In the table, 14 crystals that contain tantalum are listed together with their formation energy, density and volume per atom, obtained from PBEsol calculations performed in VASP.

\begin{tabular}{lrrr}
\hline
crystal & formation energy (eV/atom) & density (g/cm³) & volume per atom (Å³) \\
\hline
Ta3CrMo2N6 (P3m1) & -0.878 & 12.1 & 9.9 \\
Ta2Nb2P3N (C2) & -0.917 & 9.5 & 14.4 \\
TaNbV4N6 (Amm2) & -1.282 & 8.6 & 9.1 \\
Zr2Ta (P3m1) & 0.132 & 9.9 & 20.4 \\
TaNbWSi6 (Fmm2) & -0.512 & 8.2 & 14.1 \\
Li4YTaO6 (C2) & -2.723 & 5.4 & 10.1 \\
Ta6AlSnC4 (P-6m2) & -0.565 & 13.2 & 13.5 \\
NaLaTiTaO6 (F-43m) & -3.025 & 6.7 & 12.1 \\
TaNb2WO8 (P-1) & -2.477 & 8.2 & 11.5 \\
CsNaTa2O6 (Amm2) & -2.616 & 7.8 & 13.1 \\
TaMoO4 (P-42\_1m) & -2.377 & 8.3 & 11.3 \\
TaNbSi2 (Pmm2) & -0.388 & 8.8 & 15.6 \\
Ta4Fe4BiSb3 (P-43m) & -0.251 & 12.2 & 17.3 \\
TaNb6 (I4/mmm) & -0.004 & 10.0 & 17.5 \\
\hline
\end{tabular}

Of the crystals listed, Zr2Ta has the highest formation energy, 0.132 eV/atom, and NaLaTiTaO6 has the lowest formation energy, -3.025 eV/atom. A broad positive relation between density and formation energy is observed: a higher density mostly goes with a higher formation energy. This does not hold for Ta6AlSnC4 compared with Zr2Ta. With a higher density, 13.2 g/cm³ versus 9.9 g/cm³, Ta6AlSnC4 nonetheless has a lower formation energy, -0.565 eV/atom versus 0.132 eV/atom. A comparison of TaNbWSi6 and TaMoO4 shows that a similar density (8.2 g/cm³, 8.3 g/cm³) does not imply a similar formation energy (-0.512 eV/atom, -2.377 eV/atom).